For 19 point defects in crystals that contain copper, the distance to the site's neighbours, change in volume per atom and density of states near the Fermi level were calculated with PBE using VASP, and the results are collected in the following table.

```
crystal     crystal structure                      defect  mean distance to neighbours (Å)  change in volume (%)  DOS within 0.4 eV of the Fermi level (states/eV per atom)
Cr2CuS4                spinel  Li-doped, cell of 28 atoms                            2.331                  0.96                                                        0.4
Ba2CuTeO2              P4/mmm  Bi-doped, cell of 24 atoms                            2.361                  3.84                                                        0.1
CuSe2                    Pnnm                       25% S                            2.416                 -4.05                                                        0.5
Cu3AsSe4                I-42m                    16.7% Zn                            2.500                  2.41                                                        0.4
Be2Cu             cubic Laves                    12.5% Pd                            2.542                  1.60                                                        0.2
Cu                   P6_3/mmc                    6.25% Zn                            2.586                  1.00                                                        0.3
ZnCu4                    I4/m                      25% Au                            2.654                  1.79                                                        0.3
SrCaCu2Sb2              P-3m1  Pt-doped, cell of 24 atoms                            2.663                  0.71                                                        0.1
Cu3Pt              Cu3Au type                    12.5% Pb                            2.732                  2.06                                                        0.3
CuAu2                   P-3m1  Fe-doped, cell of 27 atoms                            2.792                  0.21                                                        0.4
Cu3Sn2Bi                P-3m1  Pb-doped, cell of 36 atoms                            2.816                 -0.08                                                        0.4
Al3Cu                    C2/m                    5.56% Ga                            2.819                  0.15                                                        0.3
InCuPt2                P4/mmm                    12.5% Sn                            2.822                  0.11                                                        0.3
Cu2AuSn3                   Cm                    16.7% Pb                            2.856                  1.67                                                        0.4
TiAl4Cu                P4/nmm  Zr-doped, cell of 24 atoms                            2.877                  1.71                                                        0.7
LuInCu2               Heusler                    12.5% Ag                            2.916                  2.53                                                        0.4
CuAg2Sn                  Pmm2                      25% Au                            2.946                  0.09                                                        0.3
Al2CuAg                  Pmm2                      25% In                            2.948                  4.74                                                        0.3
TiCuSb               P6_3/mmc  Hf-doped, cell of 36 atoms                            3.003                  0.84                                                        1.0
```

Here the change in volume per atom varies without any evident dependence on the density of states near the Fermi level. The two ends of the range in change in volume per atom are marked by Al2CuAg with 25% In, with 4.74 %, and by CuSe2 with 25% S, with -4.05 %.